## Calculated work function and surface energy of films with (010) faces

For 7 films with (010) faces, the work function and surface energy were calculated with PBE, using GPAW 26.7.0. The results are gathered in the table below.

| crystal | crystal structure | film | work function (eV) | surface energy (J/m²) |
|---|---|---|---|---|
| VRuO4(010) | Cmmm | 13.3 Å | 6.19 | 0.5 |
| Ca2GeSn(010) | Amm2 | 7.1 Å | 3.45 | 0.8 |
| BeAl2Ni3(010) | Cmmm | 12.0 Å | 4.63 | 1.4 |
| GaAlSb2(010) | Cm | 11.2 Å | 4.29 | 0.3 |
| NbMo(010) | Cmmm | 11.5 Å | 4.48 | 2.5 |
| NbVP2(010) | Imm2 | 8.2 Å | 4.69 | 2.6 |
| NbTe2(010) | C2/m | 7.2 Å | 5.07 | 0.5 |

The surface energy of NbVP2(010), 2.6 J/m², is the highest in the table, while that of GaAlSb2(010), 0.3 J/m², is the lowest. In this table the work function and the surface energy show no clear relation to each other.